## Calculated minimum direct gap, surface energy and mean nearest-neighbour distance of films with (110) faces

The table below lists the minimum direct gap, surface energy and mean nearest-neighbour distance of 7 films with (110) faces, calculated at the PBE level with Quantum ESPRESSO.

```
crystal,crystal structure,film,minimum direct gap (eV),surface energy (J/m²),mean nearest-neighbour distance (Å)
Ta2O5(110),Cmmm,11.1 Å,2.8,0.6,1.915
NbBO4(110),I4_1/amd,6.7 Å,2.8,1.2,1.579
SiS2(110),I-42d,12.0 Å,2.5,0.6,2.105
CdS(110),zinc blende,6.3 Å,1.7,0.4,2.510
AlAs(110),zinc blende,16.2 Å,1.6,0.7,2.468
SnS2(110),I-42d,10.8 Å,1.5,0.5,2.377
AlSb(110),zinc blende,17.6 Å,1.3,0.5,2.684
```

A larger mean nearest-neighbour distance tends to go with a smaller minimum direct gap, although not in every case. This does not hold for every pair. CdS(110) has the larger mean nearest-neighbour distance (2.510 Å against 2.377 Å for SnS2(110)), yet its minimum direct gap is larger: 1.7 eV against 1.5 eV.